Computed band gap and Young's modulus of selected crystals of space group R3m

This table collects calculated band gap and Young's modulus for 9 crystals of space group R3m, obtained with PBEsol in the unnamed plane-wave code.

| crystal | band gap (eV) | Young's modulus (GPa) |
|---|---|---|
| Mg3CdSiSnO8 | 1.9 | 166 |
| Al4GaSb5 | 0.6 | 75 |
| MgGaInO4 | 2.1 | 163 |
| Be3CdSeS3 | 0.8 | 104 |
| Al2SbP | 0.4 | 90 |
| Ga5AsP4 | 1.2 | 127 |
| AlGa3InSb5 | 0.0 | 68 |
| AlCdBiTe | 0.0 | 48 |
| K4CdAsP | 0.7 | 21 |

Crystals with a larger band gap mostly have a higher Young's modulus as well. K4CdAsP and Al2SbP break the pattern. The band gap is 0.7 eV for K4CdAsP and 0.4 eV for Al2SbP, yet the Young's modulus of K4CdAsP, 21 GPa, is lower than the 90 GPa of Al2SbP. For the 4 crystals that contain aluminium, the mean band gap comes to 0.2 eV. The remaining crystals have a mean of 1.3 eV.